## Electron affinity, minimum direct gap and surface energy of films that contain gold

The electron affinity, minimum direct gap and surface energy given here for 9 films that contain gold are results of PBEsol calculations run in the unnamed plane-wave code.

```
crystal	crystal structure	film	electron affinity (eV)	minimum direct gap (eV)	surface energy (J/m²)
Cs2CuAuO2(010)	C2/m	8.7 Å	1.687	0.9	0.23
AuO(001)	C2/c	5.1 Å	5.978	0.3	1.03
NaAuSe(11-20)	P6_3/mmc	6.6 Å	3.899	1.2	0.32
AlAuAsBr(010)	Cc	22.8 Å	3.617	1.6	0.32
KAuS(100)	Cmcm	15.7 Å	2.478	1.9	0.21
Li4CuAuSb2(11-20)	R3m	11.3 Å	3.429	0.2	0.56
AlAuTe2(11-20)	P3m1	6.6 Å	4.694	0.5	0.11
Zr2AuIrSn2(11-20)	R3m	4.5 Å	4.033	0.2	1.68
Sr2Au2AsP(11-20)	P-6m2	8.8 Å	3.292	0.4	0.87
```

Most crystals with a higher surface energy show a smaller minimum direct gap. AlAuAsBr(010) and AlAuTe2(11-20) are one exception to this tendency: AlAuAsBr(010) has the higher surface energy (0.32 J/m² against 0.11 J/m²), yet its minimum direct gap is larger (1.6 eV against 0.5 eV).